# A data brief on point defects in crystals that contain nitrogen: maximum gap near the Fermi level and maximum atomic spin moment

Listed here are 6 point defects in crystals that contain nitrogen together with their maximum gap near the Fermi level and maximum atomic spin moment. The values come from PBE+D3(BJ) calculations run in SIESTA. The crystal structures had been relaxed with r2SCAN before these calculations.

| crystal | crystal structure | defect | max. gap near the Fermi level (eV) | max. spin moment of an atom (μB) |
|---|---|---|---|---|
| Si3Ge3N8 | R3 | N vacancy (next to 1 Ge and 2 Si), cell of 27 atoms | 1.1 | 0.4 |
| LiNO3 | R-3c | N interstitial, cell of 31 atoms | 1.4 | 0.3 |
| Al5InN6 | P31m | Zn-doped, cell of 36 atoms | 2.7 | 0.3 |
| Si5GeN8 | Pm | C-doped, cell of 42 atoms | 2.9 | 0.5 |
| NaH2N | Fddd | N interstitial, cell of 33 atoms | 1.3 | 0.4 |
| Al2InN3 | Cm | far pair of C dopants, cell of 36 atoms | 1.1 | 0.4 |

There is no clear connection between the maximum gap near the Fermi level and the maximum atomic spin moment of these crystals.